Maximum atomic spin moment and maximum gap near the Fermi level in a set of point defects in crystals that contain aluminium

Below are the maximum atomic spin moment and maximum gap near the Fermi level of 8 point defects in crystals that contain aluminium. We calculated them with optB88-vdW, using SIESTA. The geometries come from an earlier relaxation with PBEsol.

```
crystal    crystal structure                                                                                       defect  max. spin moment of an atom (μB)  max. gap near the Fermi level (eV)
AlInO3                   R32                                                                   Pb-doped, cell of 40 atoms                             0.213                               1.234
AlGaTe2                    –                                    Ga-on-Te antisite (next to 3 Ga), sheet, cell of 36 atoms                             0.212                               0.866
AlIn3O6                   R3                                                   In vacancy (site 3 of 3), cell of 39 atoms                             0.454                               1.656
ScAlIn2O6                 R3                                                   In vacancy (site 2 of 2), cell of 39 atoms                             0.452                               2.604
Al2In2PN3                 Pm  In vacancy (next to 2 N and 2 P), −2.4% biaxial strain in the (001) plane, cell of 31 atoms                             0.472                               0.557
AlN                        –                                                          Al vacancy, sheet, cell of 31 atoms                             0.860                               2.184
YAl5N6                  P3m1                                                                   Pb-doped, cell of 36 atoms                             0.213                               0.791
AlGaO3                   R3c                                                                 Ga vacancy, cell of 39 atoms                             0.433                               3.721
```

The maximum gap near the Fermi level ranges from 0.557 eV for the In vacancy in Al2In2PN3 to 3.721 eV for the Ga vacancy in AlGaO3. There is no clear link between maximum atomic spin moment and maximum gap near the Fermi level in this table. For the 4 crystals that contain oxygen, the maximum gap near the Fermi level averages 2.304 eV. For all the others it averages 1.100 eV.